The table lists the ionisation energy and minimum direct gap of 16 films with (11-20) faces. All values were calculated with r2SCAN in the unnamed code.

```
crystal            crystal structure    film  ionisation energy (eV)  minimum direct gap (eV)
BP(11-20)                   wurtzite   7.9 Å                    5.85                    1.881
HgGeS(11-20)                    P3m1   7.1 Å                    5.51                    1.470
Al4Sb3As(11-20)                  R3m   4.3 Å                    5.52                    2.044
AlGa2SbAs2(11-20)               P3m1   4.1 Å                    5.45                    1.910
CaSnO3(11-20)                    R-3   8.3 Å                    6.51                    2.698
GaInSbAs(11-20)                  R3m   4.4 Å                    5.27                    1.769
SrTa2O6(11-20)                 P-31m   5.3 Å                    6.93                    4.937
Ga5As2P3(11-20)                  R3m   5.9 Å                    5.49                    0.826
CsCd4P3(11-20)                  R-3m   4.3 Å                    3.37                    1.381
AlP(11-20)                  wurtzite  13.5 Å                    5.97                    2.293
AlGaPN(11-20)                    R3m   8.6 Å                    4.82                    0.660
Zn4SeS3(11-20)                  P3m1   9.6 Å                    6.20                    2.875
CuScO2(11-20)                   R-3m   8.0 Å                    4.15                    2.497
InGaZnO4(11-20)                  R3m   6.6 Å                    6.51                    2.227
Zn3Hg2S5(11-20)                  R3m   3.9 Å                    6.07                    2.303
GeSn4Te4Se(11-20)                R3m   6.5 Å                    4.80                    0.794
```

- In this table, the minimum direct gap tends to be larger where the ionisation energy is higher.
- Compare BP(11-20) with CuScO2(11-20). The ionisation energy of BP(11-20) is higher, at 5.85 eV versus 4.15 eV. Its minimum direct gap, at 1.881 eV versus 2.497 eV, is smaller all the same.
- Likewise, AlGaPN(11-20) has a higher ionisation energy than CsCd4P3(11-20), at 4.82 eV compared with 3.37 eV. Its minimum direct gap of 0.660 eV is nevertheless smaller than the 1.381 eV of CsCd4P3(11-20).
- The highest ionisation energy here is 6.93 eV, for SrTa2O6(11-20). The lowest is 3.37 eV, for CsCd4P3(11-20).